Here we look at 10 crystals that contain nitrogen. Their density of states near the Fermi level and density, as listed below, are results of calculations with r2SCAN, performed in VASP. The mean atomic mass is included for comparison. It is fixed by the formula and is not a computed result.

```
crystal            DOS within 0.2 eV of the Fermi level (states/eV per atom)  mean atomic mass (u)  density (g/cm³)
TiAlN2 (P4/mmm)                                                        0.260                  25.7              4.7
Al3AsN2 (I-4m2)                                                        0.048                  30.6              3.7
Cu2HN (R3m)                                                            0.127                  35.5              6.1
TiNbVN3 (Imm2)                                                         0.528                  39.0              6.7
ZrGeN2 (P4/mmm)                                                        0.367                  48.0              6.6
Zr5CN4 (I4/m)                                                          0.289                  52.4              7.1
Ti4ZnPbN2 (P-6m2)                                                      0.568                  61.5              7.3
Zr2WN3 (P-3m1)                                                         0.446                  68.1             10.0
GaInSbN (Pmm2)                                                         0.273                  80.1              6.3
ZrHfW2N4 (I-4m2)                                                       0.505                  86.7             13.2
```

Of the crystals in the table, ZrHfW2N4 has the highest density, 13.2 g/cm³, and Al3AsN2 has the lowest, 3.7 g/cm³. The table suggests a connection between density and density of states near the Fermi level. Crystals with a higher density usually show a higher density of states near the Fermi level as well. The trend does not hold for Zr2WN3 and TiNbVN3. Although the density of Zr2WN3 is higher (10.0 g/cm³ compared with 6.7 g/cm³), its density of states near the Fermi level of 0.446 states/eV per atom is lower than the 0.528 states/eV per atom of TiNbVN3. Of the crystals in the table, 4 contain zirconium. Their mean density is 9.2 g/cm³, whereas the remaining crystals have a mean of 5.8 g/cm³.